# Calculated formation energy, net spin moment per atom and density of states near the Fermi level for crystals that contain molybdenum

For 13 crystals that contain molybdenum, the formation energy, net spin moment per atom and density of states near the Fermi level given here come from PBE calculations run in SIESTA. The mean atomic mass is not a calculated result but follows from the formula.

| crystal | structure | mean atomic mass (u) | formation energy (eV/atom) | net moment per atom (μB) | DOS within 0.2 eV of the Fermi level (states/eV per atom) |
|---|---|---|---|---|---|
| Ti2Mo2CN3 | P3m1 | 42.71 | -0.8924 | 0.15 | 0.540 |
| MnMoB2 | I4_1md | 43.13 | -0.5076 | 0.48 | 0.477 |
| Al3Mo | Cu3Au type | 44.22 | -0.0989 | 0.23 | 0.732 |
| CrMo3N4 | P2/m | 49.48 | -0.6017 | 0.05 | 0.543 |
| FeMo3N4 | P2/m | 49.97 | -0.4524 | 0.36 | 0.583 |
| K2MoBr3Cl3 | R3m | 57.80 | -1.4302 | 0.22 | 0.617 |
| Ga2Fe3Mo3C2 | P-4m2 | 61.89 | 0.0400 | 0.53 | 0.801 |
| MnNi2Mo | P4/mmm | 67.07 | -0.0067 | 1.03 | 0.833 |
| AlFe3Mo3Ge | Pm | 69.37 | 0.0213 | 0.80 | 0.724 |
| Hf2CrMoN4 | P4mm | 70.12 | -1.2006 | 0.41 | 0.471 |
| GaFe3Mo3Ge | Pm | 74.72 | 0.0378 | 0.81 | 0.646 |
| Fe3Mo3GeSn | Pm | 80.84 | 0.1545 | 0.84 | 0.633 |
| La2FeMoGe2 | P-4m2 | 95.81 | -0.3577 | 0.32 | 1.012 |

In general, the formation energy is higher where the net spin moment per atom is larger. The tendency does not hold for MnMoB2 and Al3Mo. With a larger net spin moment per atom (0.48 μB against 0.23 μB), MnMoB2 still has a lower formation energy (-0.5076 eV/atom against -0.0989 eV/atom). Among these crystals, the largest net spin moment per atom belongs to MnNi2Mo and the smallest net spin moment per atom to CrMo3N4. Averaged over the 4 crystals that contain nitrogen, the net spin moment per atom is 0.24 μB, compared with 0.58 μB for the rest.